### Calculated minimum direct gap, energy above the bulk and mean nearest-neighbour distance of sheets that contain germanium

For 12 sheets that contain germanium, the minimum direct gap, energy above the bulk and mean nearest-neighbour distance were determined by calculation. The method was rev-vdW-DF2 and the code was VASP 6.6.1.

```
crystal              form  minimum direct gap (eV)  energy above the bulk (J/m²)  mean nearest-neighbour distance (Å)
CdGeSe2      single layer                     0.26                         0.344                               2.6064
Ge2Sn2Se3S       2 layers                     0.91                         0.555                               2.6005
ScGe2SbS5    single layer                     0.89                         0.367                               2.6402
ScGe2SbSe5   single layer                     0.77                         0.398                               2.7602
GeSnSe2S2    single layer                     0.40                         0.307                               2.5301
Ge2Sb4Te7Se  single layer                     0.65                         0.401                               2.9352
ScGeSbTe4    single layer                     0.43                         0.333                               2.9303
GeSnTeS      single layer                     0.71                         0.466                               2.6494
GeSn2Se6         2 layers                     0.19                         0.302                               2.6599
Sc2Ge2Se5    single layer                     0.97                         0.287                               2.7201
Ge2Sn2TeSe3  single layer                     0.73                         0.492                               2.7064
Sc2Ge2S5         2 layers                     0.99                         0.288                               2.5978
```

The largest minimum direct gap in the table belongs to Sc2Ge2S5 (0.99 eV), and the smallest to GeSn2Se6 (0.19 eV). Comparison of the minimum direct gap with the mean nearest-neighbour distance reveals no consistent trend across these crystals. The mean minimum direct gap is 0.81 eV for the 5 crystals that contain scandium and 0.55 eV for all others.